**Calculated density and volume per atom of crystals of space group P-6m2**

In the table, 8 crystals of space group P-6m2 are given with their density and volume per atom, which were obtained from PBE calculations in VASP. Mean atomic masses are taken from the formulas and are not results of the calculations.

```
crystal	density (g/cm³)	mean atomic mass (u)	volume per atom (Å³)
SrTlF3	4.9	69.80	23.71
Sr2TeO	4.9	79.71	26.95
ZrNb3N	6.6	76.79	19.32
ZnH4O3	3.3	14.68	7.33
Ga3S2	4.1	54.66	22.00
HfHgF	10.9	132.69	20.30
LiCl	2.0	21.20	17.77
LiSiP	2.1	22.00	17.14
```

Crystals with a higher mean atomic mass tend to have a larger volume per atom as well. This does not hold for every pair. ZrNb3N has a higher mean atomic mass than Ga3S2 (76.79 u against 54.66 u), but a smaller volume per atom (19.32 Å³ against 22.00 Å³). The tendency is also broken by HfHgF and SrTlF3. With 132.69 u, the mean atomic mass of HfHgF is higher than the 69.80 u of SrTlF3, whereas its volume per atom of 20.30 Å³ is smaller than the 23.71 Å³ of SrTlF3.

PBE usually gives volumes slightly larger than measured ones, and so densities that are slightly too low.